### Calculated substitution energy, distance to the site's neighbours and change in volume per atom of phosphorus-doped crystals

For 14 phosphorus-doped crystals, I computed the substitution energy, distance to the site's neighbours and change in volume per atom with UPET 0.3.1 at the PET-MAD-S 1.6+D3(BJ) level, and the results are collected in the following table.

| crystal | crystal structure | defect | substitution energy (eV) | mean distance to neighbours (Å) | change in volume (%) |
|---|---|---|---|---|---|
| BiSb3Te6 | R3m | P-doped, cell of 30 atoms | 0.9 | 2.65 | -2.26 |
| InAlSb2 | P3m1 | P-doped, cell of 36 atoms | -0.3 | 2.57 | -1.74 |
| PtSnSe2S2 | Pm | P-doped, cell of 24 atoms | 1.0 | 2.44 | -1.53 |
| Si5Ge3C2 | C2 | P-doped, cell of 30 atoms | 0.1 | 1.89 | -1.47 |
| MoTeSe | P-6m2 | P-doped, cell of 24 atoms | -0.1 | 2.40 | -1.28 |
| CdCu2SnSe4 | I-42m | P-doped, cell of 32 atoms | 0.9 | 2.35 | -0.98 |
| Sb2Se3 | Pnma | P-doped, cell of 40 atoms | 1.1 | 2.59 | -0.83 |
| ZnSe | I-4m2 | P-doped, −1% biaxial strain in the (001) plane, cell of 32 atoms | 1.7 | 2.29 | -0.39 |
| TiS3 | P2_1/m | P-doped, cell of 32 atoms | 2.1 | 2.54 | -0.19 |
| WSeS | P-6m2 | P-doped, cell of 24 atoms | 1.5 | 2.43 | -0.14 |
| WS2 | P6_3/mmc | P-doped, +2% biaxial strain in the (0001) plane, cell of 24 atoms | 1.6 | 2.43 | 0.03 |
| WMoS4 | P-3m1 | P-doped, cell of 48 atoms | 1.6 | 2.42 | 0.05 |
| Zn6SeS5 | P3m1 | P-doped, cell of 48 atoms | 2.3 | 2.27 | 0.17 |
| Cd4Se3S | P-43m | P-doped, cell of 32 atoms | 2.1 | 2.48 | 0.21 |

P-doped Zn6SeS5 has the highest substitution energy in the table, at 2.3 eV, while P-doped InAlSb2 has the lowest, at -0.3 eV. As a tendency, the substitution energy and the change in volume per atom rise together: the crystals whose substitution energy is higher are mostly those whose change in volume per atom is larger. Compared with P-doped WMoS4, P-doped TiS3 has a higher substitution energy, 2.1 eV against 1.6 eV. Its change in volume per atom, however, is smaller: -0.19 % for P-doped TiS3 and 0.05 % for P-doped WMoS4. Averaged over the 7 crystals that contain sulfur, the substitution energy is 1.7 eV. For the rest of the table, the mean is 0.6 eV.

The energies listed are those of neutral defects, where atoms are exchanged with the pure elements.